The table lists the density and volume per atom of 10 crystals that contain indium, calculated with PBEsol in VASP. The values of mean atomic mass were taken from the formulas and were not part of the computed results.

| crystal | density (g/cm³) | mean atomic mass (u) | volume per atom (Å³) |
|---|---|---|---|
| ScGa2InN4 (P-42m) | 5.660 | 44.41 | 13.0 |
| InNi4Bi (P-6m2) | 10.957 | 93.10 | 14.1 |
| Cs3RbLi2In2F12 (R3m) | 4.831 | 47.78 | 16.4 |
| Al2GaInN4 (Pm) | 5.151 | 36.82 | 11.9 |
| Ga3InP4 (Pmm2) | 4.363 | 55.99 | 21.3 |
| InAuBi (P4/nmm) | 11.164 | 173.59 | 25.8 |
| ZrIn3N4 (Pm-3m) | 8.019 | 61.46 | 12.7 |
| Al9Ga2InN12 (P31m) | 4.186 | 27.72 | 11.0 |
| Sc3GaIn2N6 (Cm) | 5.123 | 43.19 | 14.0 |
| InAg5SnSb (Pmm2) | 9.490 | 111.83 | 19.6 |

The volume per atom ranged from 11.0 Å³ for Al9Ga2InN12 to 25.8 Å³ for InAuBi. The volume per atom tended to be larger where the mean atomic mass was higher, with some exceptions. Compared with Ga3InP4, InNi4Bi had a higher mean atomic mass (93.10 u against 55.99 u) but a smaller volume per atom (14.1 Å³ against 21.3 Å³), contrary to the trend. A mean volume per atom of 12.5 Å³ was found for the 5 crystals that contain nitrogen, against 19.4 Å³ for the others.